# A table of formation energy and c-axis product of resistivity and mean free path for crystals of space group P-6m2

Using VASP with PBE, I calculated the formation energy and c-axis product of resistivity and mean free path of 8 crystals of space group P-6m2, and these are the values.

| crystal | formation energy (eV/atom) | c-axis product of resistivity and mean free path (×10⁻¹⁶ Ω m²) |
|---|---|---|
| TaInSe2 | −0.6439 | 33.6 |
| ZrWC2 | −0.4299 | 15.8 |
| Al2NiAg | −0.2692 | 9.9 |
| ZrWSi2 | −0.2109 | 12.4 |
| ZrWGe2 | 0.0390 | 11.8 |
| Co3Pd | 0.0767 | 8.5 |
| Ni2CuRu | 0.0937 | 7.6 |
| NiRu2Mo | 0.1171 | 6.8 |

TaInSe2 has the largest c-axis product of resistivity and mean free path in the table (33.6 ×10⁻¹⁶ Ω m²), and NiRu2Mo has the smallest c-axis product of resistivity and mean free path (6.8 ×10⁻¹⁶ Ω m²). As a tendency, the crystals whose formation energy is higher have a smaller c-axis product of resistivity and mean free path. This does not hold for ZrWSi2 and Al2NiAg. With −0.2109 eV/atom against −0.2692 eV/atom, ZrWSi2 has the higher formation energy, yet its c-axis product of resistivity and mean free path is larger: 12.4 ×10⁻¹⁶ Ω m² against 9.9 ×10⁻¹⁶ Ω m².